**Table: band gaps of crystals that contain magnesium**

This table collects calculated band gaps for 12 crystals that contain magnesium. The calculations used PBE+rVV10L and were carried out in VASP. Geometries come from a prior relaxation with PBEsol. The mean atomic mass is not a calculated result but follows directly from the formula.

```
crystal,structure,mean atomic mass (u),band gap (eV)
MgInS2I,P2/m,66.03,1.005
MgInSe2I,P2/m,84.79,0.549
MgTiBi2O6,R-3,58.61,2.461
MgZn3Cd4Te8,I-4m2,105.68,0.976
MgCd5Se3S3,P3m1,76.62,0.740
Mg3ZnO4,R-3m,25.29,3.286
MgCoPt2O4,P2/m,67.17,0.000
Mg2TeS,P3m1,52.07,1.485
MgGeO3,R-3,28.99,3.890
MgNi2Sn,Heusler,65.10,0.000
MgTiO3,R-3,24.03,3.596
MgInTe2I,P2/m,104.25,0.000
```

Moving down the group in MgInS2I 1.005 eV, MgInSe2I 0.549 eV, MgInTe2I 0.000 eV, the band gap drops steadily. The mean atomic mass mostly decreases as the band gap increases, with some exceptions. The tendency does not hold for MgZn3Cd4Te8 and MgCoPt2O4. Although MgZn3Cd4Te8 has a larger band gap (0.976 eV against 0.000 eV), its mean atomic mass is higher (105.68 u against 67.17 u). Of the crystals listed, 5 contain oxygen. Their mean band gap is 2.647 eV, while the others average 0.679 eV.

The calculations say nothing about whether all of these crystals can be made, and some of them exist only on paper.